This table gives calculated minimum direct gap and effective hole mass for 14 crystals of four elements. The calculations used GLLB-SC and were run in GPAW. The geometries used here had been relaxed with PBE first. The mean atomic mass comes straight from the formula, not from the calculations.

<table>
<tr><th>crystal</th><th>minimum direct gap (eV)</th><th>mean atomic mass (u)</th><th>hole mass (mₑ)</th></tr>
<tr><td>Cs2Al2SO3 (R-3m)</td><td>6.655</td><td>49.98</td><td>2.329</td></tr>
<tr><td>Ca2WMoO8 (C2)</td><td>5.360</td><td>40.66</td><td>4.493</td></tr>
<tr><td>Cs2SnICl5 (I4mm)</td><td>3.274</td><td>76.52</td><td>1.434</td></tr>
<tr><td>Mg2Zn2SeS3 (P3m1)</td><td>3.106</td><td>44.32</td><td>0.486</td></tr>
<tr><td>TaNbV2O10 (Pm)</td><td>3.022</td><td>38.27</td><td>4.768</td></tr>
<tr><td>Li2ZnSnSe4 (I-4)</td><td>2.759</td><td>64.23</td><td>0.507</td></tr>
<tr><td>BeCd2SeS2 (P3m1)</td><td>2.082</td><td>62.82</td><td>0.472</td></tr>
<tr><td>TiTl2CdTe4 (I-42m)</td><td>2.058</td><td>134.93</td><td>0.762</td></tr>
<tr><td>NbTl6AsSe8 (P-43m)</td><td>2.000</td><td>126.62</td><td>1.198</td></tr>
<tr><td>Zn3CdSe2S2 (P3m1)</td><td>1.590</td><td>66.33</td><td>0.427</td></tr>
<tr><td>MgCd2HgTe4 (Cm)</td><td>1.297</td><td>120.01</td><td>0.222</td></tr>
<tr><td>Zn2CdHg3S6 (P3m1)</td><td>0.949</td><td>86.44</td><td>0.288</td></tr>
<tr><td>Cd4PTe2Br (Pmm2)</td><td>0.936</td><td>101.96</td><td>0.368</td></tr>
<tr><td>ZnCdHgTe3 (P3m1)</td><td>0.396</td><td>126.86</td><td>0.077</td></tr>
</table>

On the whole, the minimum direct gap and the effective hole mass rise together, though not in every case. Mg2Zn2SeS3 and NbTl6AsSe8 go against this. Mg2Zn2SeS3 has the larger minimum direct gap (3.106 eV against 2.000 eV), yet its effective hole mass is smaller (0.486 mₑ against 1.198 mₑ).